Data memo: band gaps of crystals of two elements

Calculations with HSE06@PBE in GPAW gave the band gaps shown below for 18 crystals of two elements. Structural relaxation was done separately, with r2SCAN+D3(BJ), prior to these calculations. No calculation is needed for the mean atomic mass, which follows from the formula.

```
crystal,structure,band gap (eV),mean atomic mass (u)
BeCl2,Ibam,7.9,26.6
BeCl2,CdI2 type,7.2,26.6
SbF5,P6_3/mmc,6.6,36.1
PCl3,P6_3,5.2,34.3
BaI2,CdI2 type,4.5,130.4
BaI2,Pnma,4.2,130.4
BaI2,P-62m,3.9,130.4
BiI3,R-3,3.0,147.4
PbI2,P6_3mc,2.9,153.7
AsI3,R-3,2.8,113.9
AuCl3,P2_1/c,2.5,75.8
GaS,P-6m2,2.4,50.9
AlTe,C2/m,2.1,77.3
HfS2,CdI2 type,1.9,80.9
GeC,P6_3/mmc,1.6,42.3
WS2,P6_3/mmc,1.5,82.7
GaTe,P-6m2,1.0,98.7
WSe3,P4/ncc,0.8,105.2
```

The extremes of band gap are 7.9 eV for BeCl2 (Ibam) and 0.8 eV for WSe3. The data give no clear link between the mean atomic mass and the band gap.